**Table of effective electron mass and band gap for crystals that contain iodine**

For 7 crystals that contain iodine, effective electron mass and band gap were calculated with PBE in FLEUR MaX-R8.1 and are tabulated below.

```
crystal   structure  electron mass (mₑ)  band gap (eV)
CaCdAsI        Pmm2               0.228          1.083
Cs6IClO2      P-6m2               0.368          1.661
Na3IO         Pm-3m               0.268          2.000
Sr2H3I        P-3m1               0.578          2.089
PbIF         P4/nmm               0.426          2.294
KTlI2         P-3m1               0.381          2.970
Cs5ICl4      P4/mmm               0.433          4.052
```

Of all entries, Cs5ICl4 has the largest band gap, at 4.052 eV, and CaCdAsI the smallest, at 1.083 eV. Crystals whose band gap is larger tend to have a larger effective electron mass as well. One case against the tendency is KTlI2 versus Sr2H3I: band gap 2.970 eV against 2.089 eV, but effective electron mass 0.381 mₑ against 0.578 mₑ, so the effective electron mass of KTlI2 is smaller.